## Calculated band gaps across crystals of four elements

We computed band gaps with r2SCAN0 in VASP 6.6.1 for 18 crystals of four elements, and the table gives the results. Before these calculations, the crystal structures were relaxed with a different method, r2SCAN. Unlike the other columns, the mean atomic mass needs no calculation, since the formula fixes it.

| crystal | band gap (eV) | mean atomic mass (u) |
|---|---|---|
| CsScTl2F6 (I4/m) | 6.325 | 70.06 |
| Y2CN2O2 (P-3m1) | 6.104 | 35.69 |
| ZrTi2GeO8 (Pm) | 5.727 | 32.30 |
| BaZr2PbO6 (P4mm) | 5.499 | 62.30 |
| Ba2ZrTiO6 (P4/mmm) | 4.823 | 50.97 |
| CuAgC4N6 (Amm2) | 4.632 | 25.29 |
| Sr4ZrTi3O12 (Pmmm) | 4.561 | 38.86 |
| BaHfAl2O6 (P4/mmm) | 4.474 | 46.58 |
| TaFePb2O6 (Fm-3m) | 4.234 | 74.72 |
| CsNaNb2O6 (P4/mmm) | 3.578 | 43.77 |
| Al2GaInP4 (P-4m2) | 3.104 | 45.30 |
| Ba2TiPbO6 (P4/mmm) | 3.010 | 62.57 |
| Ga2CuAgSe4 (I-4) | 2.171 | 78.34 |
| Li2YSbTe4 (P2/m) | 2.055 | 91.87 |
| Al5Sb2As2P (R3m) | 1.933 | 55.92 |
| InCuSeS (P-4) | 1.771 | 72.35 |
| CdAg2SnSe4 (I-42m) | 1.584 | 95.34 |
| AlGaInSb3 (P3m1) | 1.360 | 96.13 |

On the whole, a crystal with a larger band gap usually has a lower mean atomic mass. The tendency does not hold for CsScTl2F6 and CsNaNb2O6. The band gap is 6.325 eV for CsScTl2F6 and 3.578 eV for CsNaNb2O6, while the mean atomic mass is 70.06 u and 43.77 u respectively, so the mean atomic mass of CsScTl2F6 is higher. Likewise, when we compare TaFePb2O6 with Al5Sb2As2P, we see a larger band gap for TaFePb2O6 (4.234 eV vs. 1.933 eV) together with a higher mean atomic mass (74.72 u vs. 55.92 u). The 3 crystals that contain antimony have a mean band gap of 1.783 eV, and the others one of 4.106 eV. At one end of the band gap range we find CsScTl2F6 with 6.325 eV, and at the other end AlGaInSb3 with 1.360 eV.